Calculations with PBE in GPAW supplied the work function, surface energy, density of states near the Fermi level and mean nearest-neighbour distance of the 14 films with (0001) faces shown in the table.

```
crystal	crystal structure	film	work function (eV)	surface energy (J/m²)	DOS within 0.2 eV of the Fermi level (states/eV per atom)	mean nearest-neighbour distance (Å)
Pd(0001)	hcp	13.7 Å	5.28	1.246	2.383	2.7654
Lu(0001)	hcp	10.9 Å	3.37	1.158	2.342	3.3691
Ni(0001)	hcp	8.2 Å	5.10	1.846	2.051	2.4726
Ti(0001)	hcp	13.9 Å	4.40	1.974	1.531	2.7843
WPb2(0001)	P6_222	7.6 Å	4.19	0.608	1.341	2.9062
FeCo2(0001)	CdI2 type	12.3 Å	4.98	2.247	1.273	2.4989
Cs(0001)	hcp	17.6 Å	2.07	0.061	1.260	5.4467
Ru3Re(0001)	P6_3/mmc	4.3 Å	4.92	2.577	1.256	2.5152
Ru(0001)	hcp	12.9 Å	4.98	2.597	1.048	2.6098
Pb(0001)	hcp	14.9 Å	3.78	0.329	0.701	3.4725
Li(0001)	hcp	10.2 Å	3.37	0.521	0.519	2.9667
Mg3Au(0001)	P6_3/mmc	8.5 Å	3.21	0.837	0.389	2.7869
Ag(0001)	hcp	12.0 Å	4.48	0.748	0.294	2.9278
CuS(0001)	P6_3/mmc	22.0 Å	3.74	0.554	0.260	2.2241
```

- Of all entries, the largest work function belongs to Pd(0001) (5.28 eV) and the smallest work function to Cs(0001) (2.07 eV).
- Where the work function is larger, the surface energy is usually higher too.
- Pd(0001) has a larger work function than Ru3Re(0001) (5.28 eV against 4.92 eV), yet its surface energy is lower, at 1.246 J/m² against 2.577 J/m².
- The work function hardly distinguishes Ti(0001) from Ag(0001), at 4.40 eV and 4.48 eV, whereas the surface energy differs clearly: 1.974 J/m² against 0.748 J/m².